Comparison of crystals of space group P3m1 by formation energy and lattice parameter a

We calculated the formation energy and lattice parameter a of 11 crystals of space group P3m1 with PBEsol+D3(BJ) in SIESTA and list the results below.

| crystal | formation energy (eV/atom) | a (Å) |
|---|---|---|
| MgSiN2 | −1.1613 | 3.07 |
| MgGeN2 | −0.6613 | 3.21 |
| GaInN2 | −0.4285 | 3.35 |
| MgSnN2 | −0.5372 | 3.42 |
| AlIn5N6 | −0.3851 | 3.46 |
| BiSbS2 | −0.4969 | 4.03 |
| BiSbSe2 | −0.3109 | 4.13 |
| Cd3TeS2 | −0.4950 | 4.23 |
| BiSbTe2 | −0.1640 | 4.31 |
| Zn3Hg3Te5S | −0.1259 | 4.35 |
| Cd2AsBr | −0.2486 | 4.43 |

- Among these crystals, the lattice parameter a is largest for Cd2AsBr (4.43 Å) and smallest for MgSiN2 (3.07 Å).
- Ordered by lattice parameter a, the crystals fall roughly into the same order of formation energy.
- BiSbS2 is an exception: its lattice parameter a is larger than that of GaInN2 (4.03 Å against 3.35 Å), yet its formation energy is lower (−0.4969 eV/atom against −0.4285 eV/atom).
- Averaged over the 5 crystals that contain nitrogen, the lattice parameter a is 3.30 Å, against 4.25 Å for the rest.